**Computed minimum direct gap, density and formation energy for a set of crystals of three elements**

Below are 9 crystals of three elements with their minimum direct gap, density and formation energy. Every value comes from an LAK calculation in VASP 6.6.1.

| crystal | minimum direct gap (eV) | density (g/cm³) | formation energy (eV/atom) |
|---|---|---|---|
| Al2SbAs (P-4m2) | 1.32 | 3.9 | -0.371 |
| CsZnP (P-6m2) | 1.17 | 4.3 | -0.569 |
| Sr3Si2Sb4 (C2/c) | 0.94 | 4.3 | -0.636 |
| Zn2TeSe (P-4m2) | 1.69 | 5.2 | -0.739 |
| AlBiO3 (R3c) | 3.73 | 8.3 | -2.313 |
| CaZnO2 (I4_1/amd) | 3.67 | 4.7 | -2.425 |
| HfSnO4 (P-4m2) | 2.96 | 8.7 | -2.880 |
| MgTi2O5 (Cmcm) | 3.36 | 3.6 | -3.349 |
| Ca2ZrO4 (I4/mmm) | 4.12 | 3.8 | -3.372 |

The density ranges from 3.6 g/cm³ for MgTi2O5 to 8.7 g/cm³ for HfSnO4. Sorting by density leaves the formation energy without a recognisable pattern.